In the following table, 16 crystals of space group P-4m2 are compared by their bulk modulus and elastic constant C13, each value calculated with MACE-MPA-0 in MACE 0.3.16.

| crystal | bulk modulus (GPa) | C13 (GPa) |
|---|---|---|
| TlCuO2 | 85.54 | 81.37 |
| Mn3In2Ru3C2 | 159.13 | 97.45 |
| RbTaCuN2 | 51.56 | 18.54 |
| RbScFeN2 | 39.11 | 7.20 |
| Mn3Ga2Fe3C2 | 152.24 | 75.39 |
| NiPd2RuGe2 | 148.45 | 122.36 |
| Zn2SeS | 62.89 | 51.20 |
| Mg2CdAsP | 57.26 | 36.98 |
| MnCo4Ni3 | 177.83 | 137.56 |
| In3AgSe2N2 | 72.23 | 62.55 |
| Mn2CoCuSb2 | 85.92 | 59.18 |
| Ga3CuP2Se2 | 67.87 | 52.95 |
| TlCuS2 | 51.94 | 42.44 |
| V3Ga2Fe3C2 | 195.52 | 113.29 |
| ZnSiP2 | 87.88 | 71.23 |
| HfMo2SnO8 | 209.94 | 89.00 |

A tendency can be seen for the elastic constant C13 to be higher in crystals whose bulk modulus is higher. An exception to the tendency is found in HfMo2SnO8 and NiPd2RuGe2, where the bulk modulus is higher for HfMo2SnO8 (209.94 GPa versus 148.45 GPa) while the elastic constant C13 of HfMo2SnO8 is lower (89.00 GPa versus 122.36 GPa). With 209.94 GPa, HfMo2SnO8 shows the highest bulk modulus of the set, whereas RbScFeN2, at 39.11 GPa, shows the lowest bulk modulus.